I ran PBE calculations in VASP 6.6.1 for 6 crystals that contain aluminium, and the table gives the volume per atom and formation energy that came out of them. The mean atomic mass is not a result of the calculations. It follows from the formula.

```
crystal             volume per atom (Å³)  mean atomic mass (u)  formation energy (eV/atom)
NdYAl2Fe2 (Amm2)                    18.8                  66.5                       -0.23
YSc4AlInN7 (Imm2)                   11.9                  36.3                       -1.35
Tb2Al10Co (I4/mmm)                  18.9                  49.7                       -0.31
ScAlIn2N4 (Cm)                      14.3                  44.7                       -0.64
NdAl4Co (Pmma)                      17.8                  51.9                       -0.51
Al4Ga3As3P4 (R3m)                   22.0                  47.6                       -0.48
```

- I find the highest formation energy for NdYAl2Fe2, -0.23 eV/atom, and the lowest for YSc4AlInN7, -1.35 eV/atom.
- On the whole, the formation energy is higher where the mean atomic mass is higher, though not in every case.
- Compare NdAl4Co with Tb2Al10Co. Although NdAl4Co has the higher mean atomic mass, 51.9 u against 49.7 u, its formation energy of -0.51 eV/atom is lower than that of Tb2Al10Co, -0.31 eV/atom.